The values below are calculated, not measured. They give the density, formation energy, minimum direct gap and volume per atom of 13 crystals that contain indium, from PBE runs in GPAW.

| crystal | density (g/cm³) | formation energy (eV/atom) | minimum direct gap (eV) | volume per atom (Å³) |
|---|---|---|---|---|
| AlInO3 (Imma) | 6.10 | -2.1605 | 1.8 | 10.331 |
| ScAlInN3 (P3m1) | 5.77 | -0.8088 | 2.3 | 10.969 |
| Sr2TaInO6 (Fm-3m) | 6.70 | -2.6231 | 4.1 | 14.049 |
| InBiO3 (Pnma) | 8.73 | -1.3340 | 2.5 | 14.151 |
| Ca2InAgO4 (P4/mmm) | 4.37 | -1.6572 | 1.8 | 17.405 |
| Al2In2BP5 (Cm) | 3.61 | -0.2881 | 0.9 | 20.663 |
| Al2InAs3 (P3m1) | 4.29 | -0.3829 | 0.6 | 25.399 |
| AlIn2As2P (I-4m2) | 4.61 | -0.3205 | 0.5 | 26.280 |
| In5AsP4 (I-4) | 4.78 | -0.2557 | 0.3 | 26.870 |
| NaInBr4 (R-3m) | 4.16 | -0.9746 | 1.3 | 30.467 |
| InTl2AuCl6 (P-3m1) | 4.93 | -0.8534 | 2.1 | 31.430 |
| Al2InSb3 (Imm2) | 4.64 | -0.1605 | 0.6 | 31.872 |
| Mn2InAgTe4 (I-42m) | 5.39 | -0.2073 | 1.1 | 32.437 |

Sr2TaInO6 has the largest minimum direct gap in the table, 4.1 eV. In5AsP4 has the smallest, 0.3 eV. The minimum direct gap and the formation energy tend to move in opposite ways. A larger minimum direct gap usually comes with a lower formation energy. AlIn2As2P and Mn2InAgTe4 are a counterexample. With 1.1 eV against 0.5 eV, Mn2InAgTe4 has the larger minimum direct gap. But its formation energy is higher: -0.2073 eV/atom, against -0.3205 eV/atom for AlIn2As2P. ScAlInN3 and AlInO3 also break the trend. The minimum direct gap of ScAlInN3 is larger, at 2.3 eV against 1.8 eV. But the formation energy of ScAlInN3 is higher, at -0.8088 eV/atom against -2.1605 eV/atom. Group the crystals that contain oxygen. There are 4 of them, with a mean minimum direct gap of 2.5 eV. The others average 1.1 eV. Expect PBE to give slightly larger volumes than measured. This makes the densities slightly too low.